Here we collect 14 films with (100) faces. For each, the work function and density of states near the Fermi level were calculated with PBE, using VASP. All structures had first been relaxed with PBEsol, and the calculations were then done on those structures.

| crystal | crystal structure | film | work function (eV) | DOS within 0.2 eV of the Fermi level (states/eV per atom) |
|---|---|---|---|---|
| MnP(100) | – | 8 Å, P at the surface | 4.81 | 0.80 |
| GaNi2Sb(100) | Pmn2_1 | 5.5 Å | 4.64 | 0.66 |
| MoP2(100) | C2/m | 7.4 Å | 4.63 | 0.45 |
| ZrCo2Si2(100) | I4/mmm | 7.4 Å | 4.50 | 1.01 |
| VReSi4(100) | – | 8 Å, Si at the surface | 4.47 | 0.66 |
| YRu2Si2(100) | I4/mmm | 4.1 Å | 4.34 | 0.98 |
| ZrGa3(100) | – | 10 Å, Ga at the surface | 4.17 | 0.60 |
| Ti2Ge2BiSb(100) | – | 7 Å, Bi at the surface | 4.05 | 0.79 |
| Ca5Ge2C3O5(100) | – | 9 Å, Ge at the surface | 3.99 | 0.48 |
| SrRu2As2(100) | I4/mmm | 8.3 Å | 3.97 | 0.82 |
| TiSi(100) | Cmmm | 7.2 Å | 3.89 | 0.69 |
| Zr2SiGe(100) | Pmn2_1 | 5.7 Å | 3.71 | 0.42 |
| NaAlGe(100) | P4/nmm | 6.2 Å | 3.67 | 0.30 |
| TaNb(100) | Cmmm | 9.8 Å | 3.64 | 0.89 |

The largest work function in the table belongs to MnP(100) (4.81 eV). The smallest work function belongs to TaNb(100) (3.64 eV). Knowing the work function of a crystal here tells us little about its density of states near the Fermi level. For the 4 crystals that contain germanium, the mean work function comes to 3.85 eV. The remaining crystals average 4.31 eV.